Calculated minimum direct gaps for crystals of three elements

We calculate the minimum direct gaps of 6 crystals of three elements with RPBE in ABINIT 10.8.3 and collect the values in the table below. The structures come from a prior relaxation with LDA. Unlike the other columns, the mean atomic mass follows directly from the formula.

```
crystal,structure,mean atomic mass (u),minimum direct gap (eV)
Ga4Sb3As,Pmm2,89.9,0.1
TiSi5N8,I-4,21.5,2.9
GaIn2N3,P3m1,56.9,0.3
Si3GeO8,C2,23.7,5.2
Ga4AsP3,Pmm2,55.8,1.6
Si3SnO8,C2,27.6,3.8
```

The table shows a tendency for the mean atomic mass to decrease as the minimum direct gap increases. Si3GeO8 and TiSi5N8 go against this tendency: Si3GeO8 has the larger minimum direct gap (5.2 eV against 2.9 eV), yet its mean atomic mass is higher (23.7 u against 21.5 u).

Si3GeO8 has the largest minimum direct gap in the table, 5.2 eV, and Ga4Sb3As the smallest, 0.1 eV. The 3 crystals that contain silicon have a mean minimum direct gap of 4.0 eV, the others one of 0.7 eV.